**Computed electronic permittivity and elastic constant C44 of crystals of space group I-42d**

Values of electronic permittivity and elastic constant C44 were calculated for 13 crystals of space group I-42d using PBEsol in the unnamed code and are tabulated here.

<table>
<tr><th>crystal</th><th>electronic relative permittivity</th><th>C44 (GPa)</th></tr>
<tr><td>LiAlTe2</td><td>6.3</td><td>18.7</td></tr>
<tr><td>NaAlS2</td><td>4.2</td><td>22.2</td></tr>
<tr><td>BeGeN2</td><td>5.3</td><td>196.0</td></tr>
<tr><td>MgGeN2</td><td>5.2</td><td>134.5</td></tr>
<tr><td>NaAlTe2</td><td>5.9</td><td>11.0</td></tr>
<tr><td>ScAgSe2</td><td>7.5</td><td>7.8</td></tr>
<tr><td>NaInS2</td><td>4.6</td><td>16.2</td></tr>
<tr><td>NaGaS2</td><td>4.7</td><td>21.8</td></tr>
<tr><td>CO2</td><td>3.2</td><td>169.4</td></tr>
<tr><td>SnO2</td><td>3.0</td><td>4.8</td></tr>
<tr><td>LiBS2</td><td>5.6</td><td>58.1</td></tr>
<tr><td>CaLa2Se4</td><td>9.1</td><td>30.3</td></tr>
<tr><td>LiInS2</td><td>5.1</td><td>25.1</td></tr>
</table>

BeGeN2 shows the highest elastic constant C44 in the table (196.0 GPa). The lowest elastic constant C44 belongs to SnO2 (4.8 GPa). No consistent trend links the elastic constant C44 to the electronic permittivity across these crystals. Moving down the group in NaAlS2 22.2 GPa, NaGaS2 21.8 GPa, NaInS2 16.2 GPa, the elastic constant C44 drops steadily.